Consider the following 16 point defects in crystals that contain tungsten. Their maximum shift of a host atom, defect formation energy and outward shift of the neighbours were calculated using SevenNet at the SevenNet-l3i5+D3(BJ) level, and the results are given in the table.

| crystal | crystal structure | defect | max. shift of a host atom (Å) | defect formation energy (eV) | mean outward shift of neighbours (Å) |
|---|---|---|---|---|---|
| WMo3S8 | Pmm2 | W-on-Mo antisite (site 1 of 3), cell of 24 atoms | 0.016 | 0.09 | -0.001 |
| W3Se2S4 | P3m1 | Se-on-S antisite (site 4 of 4), cell of 36 atoms | 0.023 | 0.56 | 0.010 |
| W2MoSi6 | C222 | Si vacancy (next to 1 Mo, 5 Si and 4 W), cell of 35 atoms | 0.205 | 1.22 | -0.058 |
| WMoTeS3 | P3m1 | W vacancy, cell of 23 atoms | 0.124 | 2.16 | -0.102 |
| W3MoTe4S4 | P3m1 | S-on-W antisite (site 2 of 3), cell of 36 atoms | 0.304 | 2.43 | 0.110 |
| WSi2 | P6_222 | W vacancy, cell of 26 atoms | 0.109 | 2.53 | -0.035 |
| WMoTeSe3 | P3m1 | Mo vacancy (next to 3 Se and 3 Te), cell of 35 atoms | 0.107 | 2.60 | -0.102 |
| WSe2 | P6_3/mmc | Se vacancy, +0.8% biaxial strain in the (0001) plane, cell of 23 atoms | 0.064 | 2.82 | 0.023 |
| W2Se3S | Pmn2_1 | S-on-W antisite (next to 6 Se), cell of 24 atoms | 0.427 | 3.07 | 0.037 |
| W4Se5S3 | Cm | S vacancy (site 1 of 3), cell of 23 atoms | 0.121 | 3.14 | 0.020 |
| W2Mo2Se5S3 | P3m1 | S vacancy (site 3 of 3), cell of 35 atoms | 0.092 | 3.20 | 0.043 |
| W3MoS8 | Pmm2 | S vacancy (site 4 of 4), cell of 23 atoms | 0.046 | 3.28 | 0.038 |
| WS2 | P6_3/mmc | S vacancy, cell of 23 atoms | 0.043 | 3.31 | 0.039 |
| WMoSe4 | P-6m2 | Mo vacancy, cell of 23 atoms | 0.064 | 3.66 | -0.064 |
| WMoSe2S2 | Pm | Mo vacancy (next to 2 S and 4 Se), cell of 23 atoms | 0.103 | 4.01 | -0.070 |
| WMoSe3S | P3m1 | S-on-W antisite, cell of 24 atoms | 0.172 | 4.46 | 0.058 |

Setting the maximum shift of a host atom against the outward shift of the neighbours, we find no consistent pattern in these crystals. No crystal in the table exceeds the maximum shift of a host atom of the S-on-W antisite in W2Se3S, which is 0.427 Å, and none falls below that of the W-on-Mo antisite in WMo3S8, which is 0.016 Å.